**A table of mean nearest-neighbour distance and density for crystals that contain tin**

This table gives calculated values of mean nearest-neighbour distance and density for 11 crystals that contain tin. The calculations were done with PET-MAD-S 1.6 in UPET. Unlike the other columns, the mean atomic mass is simply worked out from the formula of each crystal.

| crystal | structure | mean atomic mass (u) | mean nearest-neighbour distance (Å) | density (g/cm³) |
|---|---|---|---|---|
| Cu3Ag3Sn2 | R3m | 94 | 2.73 | 9.46 |
| HfSnO4 | Cmmm | 60 | 2.07 | 8.11 |
| SnSb | P4/mmm | 120 | 3.04 | 6.92 |
| Sn2PbS3 | P-3m1 | 90 | 2.93 | 5.88 |
| Zr2GeSn2C3 | Cmm2 | 66 | 2.26 | 5.79 |
| Zn3Sn2PbAs3P3 | Pmm2 | 80 | 2.45 | 5.43 |
| Ge3Sn | P6_3mc | 84 | 2.52 | 5.35 |
| Cu4SnP4 | P-43m | 55 | 2.31 | 5.04 |
| MgSnO3 | cubic perovskite | 38 | 2.15 | 5.03 |
| Si2Ge3Sn | Cm | 65 | 2.44 | 4.58 |
| Si14GeSn | P-42m | 37 | 2.38 | 2.87 |

The mean nearest-neighbour distance ranges from 2.07 Å for HfSnO4 up to 3.04 Å for SnSb. There is a tendency here: the larger the mean nearest-neighbour distance, the higher the mean atomic mass. It does not hold for every pair. Not every pair follows this. The mean atomic mass of Si14GeSn (37 u) is lower than that of HfSnO4 (60 u), even though Si14GeSn has a larger mean nearest-neighbour distance, 2.38 Å against 2.07 Å.